# The band gap, ionisation energy and electron affinity of films that contain lead from calculation

The table that follows gives calculated values of band gap, ionisation energy and electron affinity for 7 films that contain lead. All calculations were run in VASP 6.6.1 with LDA. Geometries were taken from an earlier relaxation with r2SCAN.

| crystal | crystal structure | film | band gap (eV) | ionisation energy (eV) | electron affinity (eV) |
|---|---|---|---|---|---|
| PbF2(010) | Pnma | 9.6 Å | 4.15 | 6.4 | 2.24 |
| PbSO3(010) | P2_1/m | 10.6 Å | 2.99 | 6.4 | 3.44 |
| Pb2TeS(11-20) | R-3m | 4.4 Å | 1.38 | 5.0 | 3.62 |
| ZnPbSeS(10-10) | P6_3mc | 10.2 Å | 1.12 | 5.5 | 4.35 |
| CdPb4Te4S(11-20) | R3m | 8.8 Å | 0.94 | 5.0 | 4.07 |
| Pb3Se2S(001) | Immm | 12.8 Å | 0.85 | 4.9 | 4.09 |
| SnPbTe2(110) | P4/mmm | 12.7 Å | 0.72 | 4.6 | 3.86 |

Within this set, ZnPbSeS(10-10) shows the largest electron affinity and PbF2(010) the smallest. The table shows a general tendency for the electron affinity to decrease with increasing band gap, even if individual crystals depart from it. Counter to this trend, the band gap of ZnPbSeS(10-10) (1.12 eV) is larger than that of SnPbTe2(110) (0.72 eV), and yet the electron affinity of ZnPbSeS(10-10) (4.35 eV) is larger than that of SnPbTe2(110) (3.86 eV).